The elastic constant C44, density and shear modulus in this table were calculated for 10 crystals of space group I-42d with MACE-MPA-0. The calculations were run in MACE 0.3.16.

| crystal | C44 (GPa) | density (g/cm³) | shear modulus (GPa) |
|---|---|---|---|
| B2TeC | 140.1 | 5.63 | 106.69 |
| MgTiN2 | 84.2 | 3.26 | 58.15 |
| Al2CS | 81.0 | 2.70 | 56.93 |
| Mg2GeO4 | 60.8 | 3.49 | 39.39 |
| GeO2 | 18.3 | 3.39 | 19.43 |
| LiGaSe2 | 27.8 | 4.03 | 17.58 |
| CdSnSb2 | 15.7 | 5.49 | 11.58 |
| GeSe2 | 17.1 | 4.43 | 11.13 |
| NaGaSe2 | 16.8 | 3.82 | 8.25 |
| ScAgS2 | 14.2 | 3.64 | 7.70 |

The elastic constant C44 ranges from 14.2 GPa for ScAgS2 to 140.1 GPa for B2TeC. As a rule, though with some exceptions, the crystals with the higher elastic constants C44 also have the higher shear moduli.

For LiGaSe2 (elastic constant C44 27.8 GPa, shear modulus 17.58 GPa) and GeO2 (elastic constant C44 18.3 GPa, shear modulus 19.43 GPa), the tendency fails: the higher elastic constant C44 belongs to LiGaSe2, yet its shear modulus is lower. Among the 3 crystals that contain selenium, the elastic constant C44 averages 20.6 GPa, while the others average 59.2 GPa.